For 7 crystals of space group P-3m1, the mean nearest-neighbour distance and density were calculated with rev-vdW-DF2 using VASP 6.6.1. The results are tabulated below.

| crystal | mean nearest-neighbour distance (Å) | density (g/cm³) |
|---|---|---|
| Mg2H2O3 | 1.4516 | 2.73 |
| NaAgB2C2 | 1.9697 | 5.01 |
| CdZnS2 | 2.4425 | 4.50 |
| ZrSnS4 | 2.5788 | 4.13 |
| ZrTiSe4 | 2.6292 | 5.44 |
| CdPbTe2 | 2.9416 | 6.58 |
| Pb2Bi2Se5 | 2.9844 | 7.78 |

A higher density tended to go with a larger mean nearest-neighbour distance in this table. Against this tendency, the mean nearest-neighbour distance of NaAgB2C2 (1.9697 Å) was smaller than that of ZrSnS4 (2.5788 Å), even though NaAgB2C2 had the higher density (5.01 g/cm³ against 4.13 g/cm³). At the top of the range for density stood Pb2Bi2Se5 with 7.78 g/cm³, and at the bottom stood Mg2H2O3 with 2.73 g/cm³.